## Table of band gap, refractive index and minimum optical phonon frequency for crystals that contain bromine

I ran PBEsol calculations in Quantum ESPRESSO for 14 crystals that contain bromine and collected their band gap, refractive index and minimum optical phonon frequency in the table below.

| crystal | structure | band gap (eV) | long-wavelength refractive index | min. optical phonon at Γ (cm⁻¹) |
|---|---|---|---|---|
| K3BrCl2 | P-3m1 | 4.5 | 1.57 | 63 |
| Cs3BrCl2 | Immm | 4.5 | 1.60 | 40 |
| Na4Br3Cl | Pm-3m | 4.2 | 1.69 | 54 |
| KBr | P6_3/mmc | 4.2 | 1.50 | 41 |
| Na3BrCl2 | P-3m1 | 4.2 | 1.65 | 73 |
| RbBr | P6_3/mmc | 4.1 | 1.48 | 31 |
| CsKIBr | P4mm | 3.9 | 1.65 | 24 |
| CsRbIBr | P4/mmm | 3.8 | 1.65 | 24 |
| Sr2H2BrCl | P4mm | 3.7 | 1.97 | 90 |
| CsRbGe2Br6 | Pm | 3.0 | 1.90 | 18 |
| KLaBrN | R3m | 2.0 | 2.22 | 71 |
| Sr2BrN | R-3m | 1.9 | 2.26 | 80 |
| RbAuBr4 | P2_1/c | 1.5 | 2.12 | 22 |
| Cs2SnBr4Cl2 | I4/mmm | 1.4 | 1.85 | 27 |

The minimum optical phonon frequency ranges from 18 cm⁻¹ for CsRbGe2Br6 to 90 cm⁻¹ for Sr2H2BrCl. Comparing minimum optical phonon frequency with band gap across these crystals gives no recognisable trend. Band gaps from PBEsol usually underestimate the measured values.